**Table of band gaps for crystals of space group Imm2 that contain arsenic**

This file holds band gaps for 10 crystals of space group Imm2 that contain arsenic. The values come from PBEsol+D3(BJ) calculations run in GPAW 26.7.0. The structures used here come from an earlier relaxation with PBE. The mean atomic mass is not a calculated result. It follows from the formula.

| crystal | band gap (eV) | mean atomic mass (u) |
|---|---|---|
| Ga2SbAs3 | 0.000 | 81 |
| Ga2InAs3 | 0.000 | 80 |
| Al2InAs3 | 0.821 | 66 |
| Ga2BAs3 | 0.504 | 63 |
| Ga3As2N | 0.000 | 62 |
| Al2SbAs2P | 0.000 | 59 |
| Al2InAs2P | 1.218 | 58 |
| Al2Ga3As3P2 | 1.201 | 55 |
| Al2GaAs2P | 1.394 | 51 |
| Al3Ga2As3P2 | 1.248 | 51 |

Compare Al2SbAs2P (mean atomic mass 59 u, band gap 0.000 eV) with Al2InAs2P (mean atomic mass 58 u, band gap 1.218 eV). The mean atomic mass is close, the band gap is clearly different. Crystals with a higher mean atomic mass mostly have a smaller band gap. There are exceptions. The trend does not hold for Al2InAs3 and Al2SbAs2P. Mean atomic mass: 66 u for Al2InAs3, 59 u for Al2SbAs2P. Band gap: 0.821 eV for Al2InAs3, 0.000 eV for Al2SbAs2P. So Al2InAs3 has the higher mean atomic mass, but its band gap is larger. 6 crystals in the table contain aluminium. Their mean band gap is 0.980 eV, against 0.126 eV for the rest. PBEsol+D3(BJ) usually gives band gaps that are smaller than measured values.